Table of gap between filled and empty levels and defect formation energy for point defects in crystals that contain fluorine

The following 16 point defects in crystals that contain fluorine were calculated with PBE in GPAW 26.7.0, and the table gives their gap between filled and empty levels and defect formation energy.

| crystal | crystal structure | defect | gap between filled and empty levels (eV) | defect formation energy (eV) |
|---|---|---|---|---|
| Na3HfF8 | Cmcm | H interstitial, cell of 25 atoms | 1.330 | -3.8 |
| MnCoF4 | Cmm2 | Mn-on-Co antisite, cell of 24 atoms | 0.381 | -1.7 |
| RbF | P6_3/mmc | Rb vacancy, cell of 31 atoms | 0.000 | 0.2 |
| InHF2 | P4/mmm | H vacancy, cell of 31 atoms | 0.000 | 0.4 |
| RbBiF6 | R-3 | F interstitial, +2% biaxial strain in the (0001) plane, cell of 25 atoms | 1.177 | 0.9 |
| AlGaF6 | R-3 | F interstitial, cell of 33 atoms | 1.205 | 1.7 |
| CdPtF6 | R-3 | Pt interstitial, cell of 33 atoms | 1.105 | 3.0 |
| Cs2NaYF6 | Fm-3m | Na interstitial, cell of 31 atoms | 0.000 | 3.1 |
| RhF3 | R-3c | Rh vacancy, cell of 31 atoms | 0.043 | 3.3 |
| CsCdF3 | cubic perovskite | Cu interstitial, cell of 41 atoms | 0.000 | 3.9 |
| MgNiF4 | Cmmm | F vacancy (next to 1 Mg and 2 Ni), cell of 23 atoms | 0.524 | 4.3 |
| BaClF | P4/nmm | Cl vacancy, cell of 23 atoms | 0.482 | 4.5 |
| BaZnBO3F | P-6 | F vacancy, cell of 27 atoms | 0.385 | 5.4 |
| KAuF4 | I4/mcm | Au-on-K antisite, cell of 24 atoms | 1.267 | 5.9 |
| BaSrF4 | Pmn2_1 | F vacancy (next to 1 Ba and 2 Sr), cell of 23 atoms | 0.557 | 6.3 |
| KBiF6 | Ia-3 | K vacancy, cell of 31 atoms | 0.000 | 7.8 |

The defect formation energy ranges from -3.8 eV for the H interstitial in Na3HfF8 to 7.8 eV for the K vacancy in KBiF6. Sorting the crystals by defect formation energy gives no systematic ordering of the gap between filled and empty levels. For the 3 crystals in the table that contain barium, the defect formation energy averages 5.4 eV. The remaining crystals average 2.2 eV.

All defects are treated as neutral, with energies for atoms exchanged with the pure elements.